## Point defects in crystals that contain bromine: change in volume per atom and distance to the site's neighbours

Here we turn to 8 point defects in crystals that contain bromine, whose change in volume per atom and distance to the site's neighbours were calculated with r2SCAN+D3(BJ). All calculations were made in the unnamed code, and the table below sets out the results.

| crystal | crystal structure | defect | change in volume (%) | mean distance to neighbours (Å) |
|---|---|---|---|---|
| MoTe4Br | P-1 | P-doped, cell of 24 atoms | -2.01 | 2.648 |
| Mo2SBr2 | Cmcm | Cl-doped, cell of 30 atoms | -0.65 | 2.531 |
| TiPBr | P3m1 | Ge-doped, cell of 27 atoms | -0.21 | 2.569 |
| Al2PBrCl2 | P2/m | Ti-doped, cell of 24 atoms | -0.21 | 2.432 |
| Te6Br2O11 | Cmcm | Bi-doped, cell of 38 atoms | 0.93 | 2.194 |
| GaAgBrN | R3m | Ge-doped, cell of 28 atoms | 0.95 | 1.904 |
| CdSbS2Br | C2/m | Bi-doped, cell of 30 atoms | 3.33 | 2.834 |
| YBr | P-3m1 | 25% La | 3.53 | 3.042 |

Of all the crystals in the table, YBr with 25% La has the largest change in volume per atom, 3.53 %, and P-doped MoTe4Br the smallest, -2.01 %. The change in volume per atom and the distance to the site's neighbours do not appear to be related in any clear way for these crystals.